Crystals of space group Cm: Debye temperature, longitudinal speed of sound and Poisson's ratio

This table covers 20 crystals of space group Cm. Their Debye temperature, longitudinal speed of sound and Poisson's ratio were calculated in SevenNet at the SevenNet-0 level.

```
crystal         elastic Debye temperature (K)  longitudinal speed of sound (km/s)  Poisson's ratio
Al2Se2S                                 266.5                                3.94            0.223
In2Se2S                                 157.9                                2.55            0.239
Ga2Se2S                                 207.9                                3.15            0.241
Sc3Al2InN6                              707.6                                8.54            0.282
NbSi7C8                                 778.6                                9.45            0.282
Al3Ga4InN8                              606.6                                7.63            0.289
AlGaInAs3                               251.2                                4.23            0.309
AlGaInP3                                341.1                                5.54            0.313
Mg3ScAl3In2O12                          557.7                                7.40            0.326
AlGa2InO6                               479.0                                6.37            0.326
MgZnGe2O6                               428.7                                5.70            0.328
In2SiGeO7                               434.5                                6.19            0.340
In3SbAs2                                168.7                                3.29            0.345
Sc2GaInO6                               430.4                                6.27            0.346
Cd3Pb3Te3Se2S                           154.6                                2.96            0.353
CaMg2CdSe4                              204.8                                4.03            0.358
HfTiNb2Si8                              376.9                                5.95            0.359
CaMg2CdO4                               364.8                                5.74            0.361
Si5Sn7                                  185.4                                3.77            0.374
Nb3W3C2N4                               322.1                                4.93            0.387
```

Of all entries, NbSi7C8 has the highest longitudinal speed of sound, at 9.45 km/s, and In2Se2S the lowest, at 2.55 km/s. Crystals with a higher Debye temperature tend to have a higher longitudinal speed of sound as well. Ga2Se2S runs against this trend: its Debye temperature is higher than that of Si5Sn7 (207.9 K against 185.4 K), yet its longitudinal speed of sound, at 3.15 km/s, is lower than the 3.77 km/s of Si5Sn7. Taken as a group, the 4 crystals that contain sulfur have a mean longitudinal speed of sound of 3.15 km/s, while the others have one of 5.94 km/s.

These results say nothing about whether each crystal can be made, and some are known only on paper.